## Calculated density and lattice parameter a of crystals of space group Im-3m that contain gold

This table gathers calculated values of density and lattice parameter a for 8 crystals of space group Im-3m that contain gold. The calculations used MACE-MPA-0 and were run in MACE 0.3.16.

| crystal | density (g/cm³) | a (Å) |
|---|---|---|
| TaAu7 | 17.784 | 6.63 |
| Au7Mo | 16.860 | 6.62 |
| FeAu7 | 16.774 | 6.57 |
| NbAu7 | 16.644 | 6.65 |
| Ca3Au8 | 10.979 | 10.09 |
| Mg4Ag3Au | 7.005 | 6.64 |
| Al12AgAu3 | 6.493 | 8.06 |
| Al12Ag3Au | 5.289 | 8.09 |

Crystals with a larger lattice parameter a tend to have a lower density. TaAu7 and FeAu7 go against this trend: TaAu7 has the larger lattice parameter a of the two (6.63 Å against 6.57 Å), yet its density is higher (17.784 g/cm³ against 16.774 g/cm³). With almost equal lattice parameters a of 6.62 Å and 6.64 Å, Au7Mo and Mg4Ag3Au still differ clearly in density: 16.860 g/cm³ against 7.005 g/cm³. Among these crystals, Ca3Au8 has the largest lattice parameter a (10.09 Å) and FeAu7 the smallest (6.57 Å).